The table below gives the defect formation energy and maximum atomic spin moment of 12 oxygen interstitials, all calculated with PBEsol in the unnamed plane-wave code.

| crystal | crystal structure | defect | defect formation energy (eV) | max. spin moment of an atom (μB) |
|---|---|---|---|---|
| NbV3O8 | Cmmm | O interstitial, cell of 25 atoms | 0.67 | 0.9 |
| NbVO4 | Imm2 | O interstitial, cell of 25 atoms | −1.21 | 1.0 |
| FeNiB2 | I-4m2 | O interstitial, cell of 33 atoms | 2.21 | 1.1 |
| NaMnP | P4/nmm | O interstitial, cell of 25 atoms | −0.92 | 1.8 |
| MnAlFe2 | Heusler | O interstitial, cell of 33 atoms | 0.27 | 2.1 |
| MnO2 | P4_2/mnm | O interstitial, cell of 25 atoms | 7.71 | 2.1 |
| LiCr3O8 | Pnnm | O interstitial, cell of 49 atoms | 1.36 | 2.1 |
| ZnCoO2 | P-4m2 | O interstitial, cell of 33 atoms | −0.73 | 2.1 |
| FeNi | P4/mmm | O interstitial, cell of 33 atoms | 0.39 | 2.6 |
| KFeF3 | I4/mcm | O interstitial, cell of 31 atoms | −1.57 | 3.5 |
| Mn3Ni2PtSb3 | P3m1 | O interstitial, cell of 37 atoms | −0.11 | 3.6 |
| Eu3Sb5O12 | I-43m | O interstitial, cell of 41 atoms | −0.70 | 6.0 |

The maximum atomic spin moment ranges from 0.9 μB for the O interstitial in NbV3O8 to 6.0 μB for the O interstitial in Eu3Sb5O12. For this set, the maximum atomic spin moment and the defect formation energy appear unrelated.

The defects are neutral, and their energies are for atoms exchanged with the pure elements.